Density and electron mean free path at 300 K of crystals of two elements

Calculations with PBEsol in the unnamed code gave the density and electron mean free path at 300 K of 8 crystals of two elements shown in the table.

```
crystal,density (g/cm³),electron mean free path at 300 K (nm)
Li5Cd2 (R-3m),3.5,6.7
Al7Pt (Fm-3m),5.2,8.5
Nb2Pd (P4/nmm),9.8,5.6
TiW (Cmmm),12.3,3.0
TiAu (P4/nmm),12.4,9.1
RhRu (P-3m1),12.6,6.7
Ta2V (I4/mmm),14.2,2.3
PtRh3 (I4/mmm),15.1,7.1
```

No clear dependence of electron mean free path at 300 K on density is apparent in these data. For TiW and TiAu, density is nearly the same, 12.3 g/cm³ and 12.4 g/cm³. Electron mean free path at 300 K, at 3.0 nm and 9.1 nm, is clearly different. Of all entries, TiAu has the longest electron mean free path at 300 K, at 9.1 nm, and Ta2V the shortest, at 2.3 nm.